Crystals of two elements: longitudinal speed of sound and Poisson's ratio

Below are the longitudinal speed of sound and Poisson's ratio for 16 crystals of two elements, calculated with PBEsol+D3(BJ) as implemented in SIESTA.

```
crystal    structure  longitudinal speed of sound (km/s)  Poisson's ratio
HgS      zinc blende                                3.30           0.4087
SiC      zinc blende                               12.15           0.1725
CuCl       rock salt                                4.25           0.4331
AlSb     zinc blende                                4.76           0.2829
SiC         wurtzite                               12.09           0.1764
HgTe     zinc blende                                3.01           0.3851
InAs            Pa-3                                3.92           0.3114
CdS      zinc blende                                4.31           0.4008
GaAs        wurtzite                                4.88           0.2531
GaN         wurtzite                                7.20           0.2680
SiO2          rutile                               11.66           0.2182
GaP         wurtzite                                6.08           0.2522
CdTe        wurtzite                                3.21           0.3834
GaAs            Pa-3                                4.80           0.2464
InSb     zinc blende                                3.60           0.3002
GaSb     zinc blende                                4.19           0.2576
```

The longitudinal speed of sound is highest for SiC (zinc blende), at 12.15 km/s, and lowest for HgTe, at 3.01 km/s. On the whole, a higher longitudinal speed of sound goes along with a lower Poisson's ratio in this set. This does not hold for CuCl and CdTe: the longitudinal speed of sound of CuCl is higher (4.25 km/s compared with 3.21 km/s), but its Poisson's ratio is higher, 0.4331 against 0.3834. Despite a very similar longitudinal speed of sound, 4.25 km/s and 4.19 km/s, the Poisson's ratio of CuCl (0.4331) is clearly different from that of GaSb (0.2576). Going down the group in the series AlSb 4.76 km/s, GaSb 4.19 km/s, InSb 3.60 km/s, the longitudinal speed of sound falls at every step. The 3 crystals that contain silicon have a mean longitudinal speed of sound of 11.97 km/s, against 4.42 km/s for the rest.